Calculated values of ionisation energy, surface energy, band gap and mean nearest-neighbour distance for films with (11-20) faces

We calculated the ionisation energy, surface energy, band gap and mean nearest-neighbour distance of 8 films with (11-20) faces with WC, running SIESTA, and the values are set out in the table below.

| crystal | crystal structure | film | ionisation energy (eV) | surface energy (J/m²) | band gap (eV) | mean nearest-neighbour distance (Å) |
|---|---|---|---|---|---|---|
| CdZnS2(11-20) | P3m1 | 7.9 Å | 6.120 | 0.425 | 2.38 | 2.3503 |
| SnPbSeS(11-20) | R3m | 10.5 Å | 4.291 | 0.502 | 0.42 | 2.7239 |
| Bi(11-20) | R-3m | 6.9 Å | 4.471 | 0.516 | 0.28 | 2.9521 |
| BaAgAs(11-20) | P6_3/mmc | 9.1 Å | 3.146 | 0.914 | 0.57 | 2.8013 |
| GaInAsP(11-20) | R3m | 8.1 Å | 5.030 | 0.570 | 1.21 | 2.4506 |
| K4NaCl5(11-20) | R-3m | 4.4 Å | 5.800 | 0.280 | 5.20 | 2.8654 |
| In2SbAs(11-20) | R3m | 4.4 Å | 4.911 | 0.398 | 1.35 | 2.6714 |
| InBP2(11-20) | R3m | 3.7 Å | 5.421 | 0.290 | 1.25 | 2.0650 |

In most cases, a crystal with a higher ionisation energy than another also had a larger band gap. This did not hold for Bi(11-20) and BaAgAs(11-20). The ionisation energy of Bi(11-20) was higher (4.471 eV against 3.146 eV), while its band gap was smaller (0.28 eV against 0.57 eV). The values of the band gap spanned the range between Bi(11-20), with 0.28 eV, and K4NaCl5(11-20), with 5.20 eV.